Point defects in crystals that contain lanthanum: change in volume per atom and maximum atomic spin moment

Set out below are the change in volume per atom and maximum atomic spin moment of 8 point defects in crystals that contain lanthanum. Every value was calculated with the unnamed plane-wave code, using r2SCAN.

| crystal | crystal structure | defect | change in volume (%) | max. spin moment of an atom (μB) |
|---|---|---|---|---|
| La2BiO2 | I4/mmm | Mo-doped, cell of 25 atoms | 2.91 | 3.8 |
| LiLa2FeO6 | R-3 | Ru-doped, cell of 40 atoms | 1.98 | 2.5 |
| La3Ni2O6 | I4/mmm | S-doped, cell of 33 atoms | 4.80 | 1.3 |
| LaGaO3 | R-3c | Pb-doped, cell of 40 atoms | 4.66 | 0.2 |
| LaYO3 | P-3m1 | Sr-doped, cell of 30 atoms | 1.16 | 0.2 |
| LaVO4 | I4_1/amd | Ti-doped, cell of 36 atoms | 0.75 | 0.2 |
| Ba2LaNbO6 | C2/m | 25% Sn | 0.53 | 0.1 |
| La2Lu2Y2O9 | P3m1 | F-doped, cell of 45 atoms | 0.39 | 0.1 |

On the whole, crystals with a larger maximum atomic spin moment also have a larger change in volume per atom, though the tendency is not without exceptions. Compare Mo-doped La2BiO2 with S-doped La3Ni2O6. With 3.8 μB against 1.3 μB, Mo-doped La2BiO2 has a larger maximum atomic spin moment, yet its change in volume per atom of 2.91 % is smaller than the 4.80 % of S-doped La3Ni2O6. Of the crystals in the table, S-doped La3Ni2O6 has the largest change in volume per atom, at 4.80 %, and F-doped La2Lu2Y2O9 the smallest, at 0.39 %.